Listed: 8 crystals of three elements, with their effective electron mass and Young's modulus from PBEsol calculations in the unnamed plane-wave code.

```
crystal   structure  electron mass (mₑ)  Young's modulus (GPa)
Ga6PN5           Cm                0.19                 198.06
Y2GaN3         P3m1                0.22                  93.45
B6P5N          P31m                0.33                 405.46
Lu2Si2O7     P2_1/m                0.43                 168.43
LuY3O6           R3                0.47                 173.79
Sr3Al2O6     I4/mmm                0.55                 186.08
ZrGeO4     I4_1/amd                0.57                 222.68
TiSiC2         Ima2                0.84                 184.20
```

Effective electron mass: maximum 0.84 mₑ (TiSiC2), minimum 0.19 mₑ (Ga6PN5). Sorting by effective electron mass gives no clear order in the Young's modulus. The 3 crystals that contain nitrogen have a mean effective electron mass of 0.25 mₑ, the others one of 0.57 mₑ.